**Films with (001) faces, with calculated surface energy and mean nearest-neighbour distance**

Using UPET and PET-MAD-S 1.6, the surface energy and mean nearest-neighbour distance were calculated for 16 films with (001) faces. The results are tabulated below.

| crystal | crystal structure | film | surface energy (J/m²) | mean nearest-neighbour distance (Å) |
|---|---|---|---|---|
| NbC(001) | rock salt | 11.2 Å | 1.45 | 2.16 |
| CaWO4(001) | I4_1/a | 8.6 Å | 0.57 | 1.88 |
| ThPd(001) | Pnma | 11.6 Å | 1.42 | 2.88 |
| MoGe2(001) | Pnma | 12.8 Å | 2.54 | 2.58 |
| Cs2O(001) | Pnnm | 6.3 Å | 0.33 | 2.74 |
| CdSnO3(001) | Pnma | 8.3 Å | 1.37 | 2.09 |
| TiSi2(001) | Cmcm | 8.9 Å | 1.88 | 2.47 |
| PbTe(001) | rock salt | 6.6 Å | 0.17 | 2.98 |
| Au2Pd(001) | I4/mmm | 17.8 Å | 1.08 | 2.81 |
| Rh3Te4(001) | C2/m | 11.8 Å | 1.12 | 2.59 |
| ZnWO4(001) | P2/c | 10.0 Å | 1.02 | 1.82 |
| Zn2C(001) | P4_2/mnm | 8.2 Å | 1.58 | 1.96 |
| Ti2N(001) | I4_1/amd | 6.6 Å | 2.11 | 2.05 |
| Pd(001) | fcc | 5.9 Å | 1.76 | 2.74 |
| SnSe(001) | rock salt | 17.8 Å | 0.11 | 2.74 |
| YAsO4(001) | I4_1/a | 8.4 Å | 0.90 | 1.80 |

In this set of crystals, the surface energy shows no clear dependence on the mean nearest-neighbour distance. For MoGe2(001) the mean nearest-neighbour distance is 2.58 Å and the surface energy 2.54 J/m². For Rh3Te4(001) the values are 2.59 Å and 1.12 J/m², so only the surface energy differs appreciably. Among the crystals listed, PbTe(001) has the largest mean nearest-neighbour distance, at 2.98 Å, while YAsO4(001) has the smallest, at 1.80 Å.